### On the Poisson's ratio, maximum zone-centre phonon frequency without LO shift, estimated Vickers hardness and transverse speed of sound of crystals with the zinc-blende structure

We calculated the Poisson's ratio, maximum zone-centre phonon frequency without LO shift, estimated Vickers hardness and transverse speed of sound of 7 crystals with the zinc-blende structure with LAK in VASP 6.6.1. The table reports the results.

```
crystal,Poisson's ratio,"max. phonon at Γ, no LO shift (cm⁻¹)",estimated Vickers hardness (GPa),transverse speed of sound (km/s)
SiC,0.14,796.90,32,8.117
BAs,0.12,701.77,21,5.252
SnC,0.21,564.17,14,3.817
SiGe,0.18,411.85,10,4.164
AlSb,0.23,317.22,5,2.903
GaAs,0.22,259.44,7,3.061
InAs,0.28,203.08,4,2.243
```

The transverse speed of sound and the Poisson's ratio broadly run in opposite directions. Compare SiC with BAs. The transverse speed of sound is 8.117 km/s for SiC and 5.252 km/s for BAs. The Poisson's ratio, however, is 0.14 for SiC and 0.12 for BAs, so it is higher for SiC. At 0.28, the Poisson's ratio of InAs is the highest in the table. At the other end stands BAs, with 0.12.